### Calculated values of maximum shift of a host atom and gap between filled and empty levels for point defects in crystals that contain selenium

For 20 point defects in crystals that contain selenium, the maximum shift of a host atom and gap between filled and empty levels were calculated with PBE+D3(BJ), using VASP 6.6.1. The results are collected in the following table.

<table>
<tr><th>crystal</th><th>crystal structure</th><th>defect</th><th>max. shift of a host atom (Å)</th><th>gap between filled and empty levels (eV)</th></tr>
<tr><td>Mo2SeS3</td><td>P3m1</td><td>Se interstitial, cell of 25 atoms</td><td>0.99</td><td>0.00</td></tr>
<tr><td>WMoSe2S2</td><td>P3m1</td><td>Se-on-W antisite, cell of 24 atoms</td><td>0.14</td><td>0.00</td></tr>
<tr><td>ZrHf2Se3S3</td><td>P3m1</td><td>Cu interstitial, cell of 37 atoms</td><td>0.24</td><td>0.00</td></tr>
<tr><td>HfSnSeS3</td><td>P3m1</td><td>Se interstitial, cell of 25 atoms</td><td>3.23</td><td>0.00</td></tr>
<tr><td>SnSeS</td><td>P2_1/m</td><td>Se vacancy, +1.6% biaxial strain in the (100) plane, cell of 23 atoms</td><td>0.44</td><td>0.44</td></tr>
<tr><td>W2Se3S</td><td>P-3m1</td><td>Se vacancy (site 3 of 3), cell of 35 atoms</td><td>0.06</td><td>0.13</td></tr>
<tr><td>WSe2</td><td>P6_3/mmc</td><td>H interstitial, +0.8% biaxial strain in the (0001) plane, cell of 25 atoms</td><td>0.09</td><td>0.00</td></tr>
<tr><td>Mo4Se3S5</td><td>P3m1</td><td>S vacancy (site 4 of 5), cell of 35 atoms</td><td>0.08</td><td>0.13</td></tr>
<tr><td>GaIn3Se4</td><td>P3m1</td><td>Ga interstitial, cell of 33 atoms</td><td>0.21</td><td>0.00</td></tr>
<tr><td>BiSbTe2Se</td><td>R3m</td><td>Bi-on-Sb antisite, cell of 35 atoms</td><td>0.08</td><td>0.15</td></tr>
<tr><td>Sn3Se4S2</td><td>P3m1</td><td>Sn vacancy (site 3 of 3), cell of 35 atoms</td><td>1.56</td><td>0.20</td></tr>
<tr><td>ZnSnSe2</td><td>R3m</td><td>Sn-on-Se antisite (next to 3 Sn), cell of 28 atoms</td><td>0.12</td><td>0.00</td></tr>
<tr><td>SnSe2</td><td>CdI2 type</td><td>Se interstitial, cell of 28 atoms</td><td>0.70</td><td>0.00</td></tr>
<tr><td>Al4TeSeS2</td><td>P3m1</td><td>Al vacancy (site 4 of 4), cell of 31 atoms</td><td>1.73</td><td>0.00</td></tr>
<tr><td>Se</td><td>P3_221</td><td>Se interstitial, cell of 28 atoms</td><td>1.04</td><td>0.13</td></tr>
<tr><td>W3MoSe8</td><td>Pmm2</td><td>Mo-on-W antisite (site 1 of 3), cell of 24 atoms</td><td>0.01</td><td>0.80</td></tr>
<tr><td>In2SeS</td><td>R3m</td><td>Se interstitial, cell of 29 atoms</td><td>1.27</td><td>0.78</td></tr>
<tr><td>W2Mo2Se7S</td><td>P3m1</td><td>S interstitial, cell of 37 atoms</td><td>1.46</td><td>0.32</td></tr>
<tr><td>Sb2Te2Se</td><td>R-3m</td><td>Se interstitial, +2% biaxial strain in the (0001) plane, cell of 36 atoms</td><td>0.97</td><td>0.00</td></tr>
<tr><td>WMo3Se4S4</td><td>P3m1</td><td>Mo vacancy (next to 3 S and 3 Se), cell of 35 atoms</td><td>0.15</td><td>0.00</td></tr>
</table>

The largest maximum shift of a host atom in the table was that of the Se interstitial in HfSnSeS3, 3.23 Å, and the smallest was that of the Mo-on-W antisite in W3MoSe8, 0.01 Å. In this table, knowing the maximum shift of a host atom of a crystal said little about its gap between filled and empty levels.